### Gap between filled and empty levels, distance to the site's neighbours and substitution energy across point defects in crystals that contain lanthanum

I calculated the gap between filled and empty levels, distance to the site's neighbours and substitution energy for 8 point defects in crystals that contain lanthanum with PBE, using the unnamed plane-wave code, and put the results in the table below.

| crystal | crystal structure | defect | gap between filled and empty levels (eV) | mean distance to neighbours (Å) | substitution energy (eV) |
|---|---|---|---|---|---|
| NaLaSeO | R3m | Cl-doped, cell of 52 atoms | 0.000 | 2.951 | 0.2 |
| La2O3 | P6/mmm | F-doped, cell of 30 atoms | 0.000 | 2.576 | -0.4 |
| LaY4N5 | R-3m | Se-doped, cell of 30 atoms | 0.000 | 2.723 | 0.4 |
| La4BiSb3 | Pm-3m | Te-doped, cell of 32 atoms | 0.000 | 3.297 | -1.4 |
| Cs3La3Si2I4 | Cc | Ba-doped, cell of 24 atoms | 0.043 | 3.277 | -0.1 |
| LaHf2AgO6 | Pmn2_1 | N-doped, cell of 40 atoms | 0.437 | 2.156 | 4.9 |
| LaYGeO5 | Pc | As-doped, cell of 32 atoms | 0.551 | 2.304 | 5.5 |
| LaBiI2O2 | – | As-doped, sheet, cell of 24 atoms | 2.222 | 2.352 | 0.8 |

Crystals with a higher substitution energy mostly have a larger gap between filled and empty levels as well, though not in every case. A case that breaks the pattern is Se-doped LaY4N5. Its substitution energy is higher than that of Ba-doped Cs3La3Si2I4 (0.4 eV vs. -0.1 eV), and still its gap between filled and empty levels is smaller, 0.000 eV against 0.043 eV for Ba-doped Cs3La3Si2I4.

All defects here are neutral. Their energies assume atoms are exchanged with the pure elements.